## Calculated change in volume per atom and distance to the site's neighbours of point defects in crystals that contain silicon

The table lists the change in volume per atom and distance to the site's neighbours of 10 point defects in crystals that contain silicon, calculated with PET-OMat-S in UPET.

| crystal | crystal structure | defect | change in volume (%) | mean distance to neighbours (Å) |
|---|---|---|---|---|
| ZnSiO3 | R32 | 25% Ga | 3.441 | 2.03 |
| Si2N2O | Cmc2_1 | Ge-doped, cell of 30 atoms | 1.277 | 1.82 |
| CoNi3Si8 | Cmmm | Ge-doped, cell of 24 atoms | 1.240 | 2.58 |
| MgZnSi2N4 | P2_1 | 12.5% C | 1.969 | 1.82 |
| Ta3NiSi4 | Pm | 12.5% As | 1.734 | 2.61 |
| TiSiC2 | P3m1 | B-doped, cell of 36 atoms | −2.003 | 1.78 |
| Co2NiPtSi4 | Pm | 12.5% Al | 1.076 | 2.53 |
| Si5Ge2C3 | Imm2 | 20% Ga | 1.402 | 2.02 |
| Si2SnN4 | Pm | Sb-doped, cell of 28 atoms | 2.776 | 1.98 |
| Cr3Si | Pm-3n | Ti-doped, cell of 32 atoms | 1.313 | 2.66 |

The largest distance to the site's neighbours in the table belongs to Ti-doped Cr3Si, 2.66 Å, the smallest to B-doped TiSiC2, 1.78 Å. In this table, change in volume per atom and distance to the site's neighbours show no clear relation. Averaged over the 3 crystals that contain nickel, the distance to the site's neighbours is 2.57 Å, against 2.02 Å for the others.